# Computed formation energy, density, minimum optical phonon frequency and maximum zone-centre phonon frequency without LO shift for crystals of three elements

Listed below are the formation energy, density, minimum optical phonon frequency and maximum zone-centre phonon frequency without LO shift of 11 crystals of three elements, as calculated with PET-MAD-S 1.6 using UPET 0.3.1.

```
crystal           formation energy (eV/atom)  density (g/cm³)  min. optical phonon at Γ (cm⁻¹)  max. phonon at Γ, no LO shift (cm⁻¹)
Cu2ClF (P4/mmm)                        -0.68            5.423                           -86.42                                 314.8
K6NCl3 (Fm-3m)                         -1.08            1.664                           -78.87                                 345.9
ZrNb3N4 (C2/m)                         -1.36            7.903                          -150.76                                 561.2
HfTiSi4 (F222)                         -0.48            6.224                           154.66                                 383.0
Li2BC2 (I4/mmm)                         0.70            1.625                           245.73                                1569.3
TaNbRu2 (P4/mmm)                       -0.32           12.418                            90.00                                 192.7
Cd2AsCl (P3m1)                         -0.52            4.738                            34.49                                 222.3
Ga2AsP (R3m)                           -0.47            4.740                            71.11                                 342.4
Si4GeC3 (P-43m)                         0.16            3.659                           230.79                                 703.9
SrMg2Al (P4/mmm)                        0.03            2.549                           120.52                                 233.8
KGaHg2 (F-43m)                         -0.01            8.112                            49.62                                 162.0
```

With 245.73 cm⁻¹, Li2BC2 has the highest minimum optical phonon frequency of all crystals in the table, whereas the minimum optical phonon frequency of ZrNb3N4 is lowest, at -150.76 cm⁻¹. Where the formation energy is higher, the minimum optical phonon frequency is mostly higher too. An exception to this trend is KGaHg2: its formation energy is higher than that of HfTiSi4 (-0.01 eV/atom vs -0.48 eV/atom), yet its minimum optical phonon frequency is lower (49.62 cm⁻¹ vs 154.66 cm⁻¹).

Negative entries in the phonon frequency table correspond to imaginary frequencies. A structure with such frequencies is not stable in this form.